Results: net spin moment per atom and volume per atom of crystals that contain arsenic

This page collects the net spin moment per atom and volume per atom of 20 crystals that contain arsenic, as calculated with LDA in CP2K.

```
crystal             net moment per atom (μB)  volume per atom (Å³)
MnAs (zinc blende)                       1.8                  20.9
MnAs (rock salt)                         1.8                  15.9
MnAs (P6_3/mmc)                          1.7                  18.7
Mn2BiAs (P-6m2)                          1.5                  17.9
Mn2SbAs (P-6m2)                          1.4                  16.7
MnAs (NiAs type)                         1.3                  14.6
CrAs (NiAs type)                         1.1                  14.9
Mn2AsP (P-6m2)                           1.1                  13.3
Cr2AsIBr2 (Pmm2)                         1.0                  23.7
Mn2As2O7 (C2/m)                          0.9                  12.1
MnAs (Pnma)                              0.8                  13.3
MnGaFeAs (P2_1)                          0.8                  12.3
Mn2AsN (P-6m2)                           0.6                  10.1
CrAsSe3 (C2/m)                           0.5                  21.3
CrAsO4 (Cmcm)                            0.5                  10.6
FeAs (NiAs type)                         0.5                  13.2
LaCo2As2 (I4/mmm)                        0.3                  16.3
VBiAs2Br2 (Pmm2)                         0.0                  25.4
NaMnAs (P4/nmm)                          0.0                  18.2
MnAsTe3 (C2/m)                           0.0                  26.3
```

Across these crystals, the net spin moment per atom and the volume per atom do not appear to be related in any obvious way.